For 7 point defects in crystals that contain zinc, the table gives the change in volume per atom and substitution energy. The calculations used PBEsol as implemented in the unnamed code.

| crystal | crystal structure | defect | change in volume (%) | substitution energy (eV) |
|---|---|---|---|---|
| Zn3N2 | Ia-3 | Cd-doped, cell of 40 atoms | 1.6 | 1.063 |
| Cu2ZnSnS4 | I-42m | Ru-doped, cell of 40 atoms | 0.1 | 2.401 |
| ZnSb | Pbca | Sn-doped, cell of 32 atoms | -0.2 | 0.499 |
| ZnHgS2 | P3m1 | Cl-doped, cell of 36 atoms | 1.2 | 0.024 |
| ZnHg2Te3 | Cm | As-doped, cell of 24 atoms | -2.5 | 0.859 |
| ZnCdSn2O6 | R3 | Sb-doped, cell of 40 atoms | 1.0 | 1.197 |
| ZnS | zinc blende | Ni-doped, cell of 32 atoms | -0.9 | 1.907 |

The change in volume per atom is largest for Cd-doped Zn3N2 and smallest for As-doped ZnHg2Te3. The change in volume per atom shows no clear trend with the substitution energy.

The defects are neutral. Their energies are for atoms exchanged with the pure elements.